**Point defects in crystals that contain silicon and their calculated distance to the site's neighbours and change in volume per atom**

This brief covers 11 point defects in crystals that contain silicon. Their distance to the site's neighbours and change in volume per atom, as listed in the table, were calculated with PET-OMat-S+D3(BJ) in UPET 0.3.1.

| crystal | crystal structure | defect | mean distance to neighbours (Å) | change in volume (%) |
|---|---|---|---|---|
| YSiTe3 | P-31m | P-doped, cell of 30 atoms | 2.1827 | −1.9 |
| SiGeSn2O8 | Cmm2 | Ga-doped, cell of 48 atoms | 1.9964 | −1.0 |
| Ag2HgSiTe2Se2 | C2 | Zn-doped, cell of 32 atoms | 2.6291 | −0.9 |
| SiSe2 | Ibam | V-doped, cell of 36 atoms | 2.3491 | −0.4 |
| Si3GeO8 | Cmmm | Al-doped, cell of 48 atoms | 1.8789 | 0.0 |
| NaSi | C2/c | Ge-doped, cell of 32 atoms | 2.4944 | 0.3 |
| Zn2SiSnN4 | Pc | 25% Al | 1.8932 | 0.6 |
| Si5SnC6 | P3m1 | Ge-doped, cell of 48 atoms | 1.9744 | 0.6 |
| Cs2SiF6 | Fm-3m | Ge-doped, cell of 36 atoms | 1.8390 | 1.0 |
| SiGe2Sn3N8 | Pm | 12.5% C | 1.9291 | 1.5 |
| SiGeO4 | C222_1 | Fe-doped, cell of 24 atoms | 1.8284 | 3.8 |

Among the crystals listed, Fe-doped SiGeO4 has the largest change in volume per atom (3.8 %) and P-doped YSiTe3 the smallest (−1.9 %). As a rule, though not without exception, the crystals with a larger distance to the site's neighbours show a smaller change in volume per atom. The tendency does not hold for Ge-doped NaSi compared with Ga-doped SiGeSn2O8. Although the distance to the site's neighbours of Ge-doped NaSi is larger, 2.4944 Å as opposed to 1.9964 Å, its change in volume per atom of 0.3 % is larger than the −1.0 % of Ga-doped SiGeSn2O8.